**Computed ionisation energy, band gap and electron affinity for films that contain tin**

We calculated the ionisation energy, band gap and electron affinity of 9 films that contain tin with PBEsol, running the calculations in SIESTA. The table gathers the results. The structures used here were relaxed beforehand with PBE, another method.

| crystal | crystal structure | film | ionisation energy (eV) | band gap (eV) | electron affinity (eV) |
|---|---|---|---|---|---|
| CdSnS3(11-20) | R-3 | 13.2 Å | 6.349 | 0.801 | 5.5 |
| Ge2Sn(11-20) | P3m1 | 6.4 Å, H-capped | 4.607 | 0.991 | 3.6 |
| MgSnP2(110) | I-42d | 8.4 Å | 5.305 | 1.074 | 4.2 |
| HgSnPN(11-20) | P3m1 | 3.9 Å | 4.975 | 1.351 | 3.6 |
| Si2GeSn(11-20) | R3m | 6.2 Å, H-capped | 4.728 | 1.416 | 3.3 |
| Sr2HfSnO6(100) | I4/m | 5.8 Å | 5.087 | 2.888 | 2.2 |
| GeSnO4(010) | P2_1/c | 9.4 Å | 7.836 | 1.275 | 6.6 |
| Si6SnC(11-20) | R3m | 3.8 Å | 4.612 | 0.196 | 4.4 |
| ZnSnO3(100) | C2/m | 12.6 Å | 6.168 | 0.452 | 5.7 |

A crystal with a larger electron affinity will, more often than not, have a smaller band gap. The trend breaks for GeSnO4(010) and Si6SnC(11-20): GeSnO4(010) has a larger electron affinity (6.6 eV, against 4.4 eV for Si6SnC(11-20)), but the band gap of GeSnO4(010) is larger, at 1.275 eV against 0.196 eV. Of all the crystals listed, Sr2HfSnO6(100) has the largest band gap and Si6SnC(11-20) the smallest band gap, with 2.888 eV and 0.196 eV.